Table of mean nearest-neighbour distance and density for crystals of three elements

The mean nearest-neighbour distance and density given here for 12 crystals of three elements came from SevenNet-0 calculations run in SevenNet 0.13.0. The column of mean atomic mass was derived from the chemical formula alone and was not calculated.

```
crystal,mean nearest-neighbour distance (Å),density (g/cm³),mean atomic mass (u)
TiSi2O6 (C2),1.651,2.328,22.2
TiSO5 (Pnma),1.569,2.680,22.8
BaCaS2 (R-3m),2.991,3.558,60.4
Cs2TeI6 (Fm-3m),3.261,4.355,128.3
Sn4SeS3 (Pm-3m),2.952,5.243,81.2
Ga4Sb3As (Cm),2.596,5.262,89.9
SiGe3O8 (C2/m),1.842,5.572,31.2
SiGe2Pb (P3m1),2.518,5.706,95.1
V4AlTe8 (F-43m),2.670,5.818,96.3
Ag3NO4 (P-43n),1.786,6.296,50.2
CoNiGe2 (Pmn2_1),2.370,8.176,65.7
CuAu3Sn4 (Pmma),2.800,10.282,141.2
```

A higher mean atomic mass tended to go with a larger mean nearest-neighbour distance in this table. An example that did not follow was SiGe2Pb against BaCaS2. The mean atomic mass was 95.1 u for SiGe2Pb and 60.4 u for BaCaS2, yet the mean nearest-neighbour distance of SiGe2Pb (2.518 Å) was smaller than that of BaCaS2 (2.991 Å). Of all entries, Cs2TeI6 had the largest mean nearest-neighbour distance, at 3.261 Å, and TiSO5 the smallest, at 1.569 Å.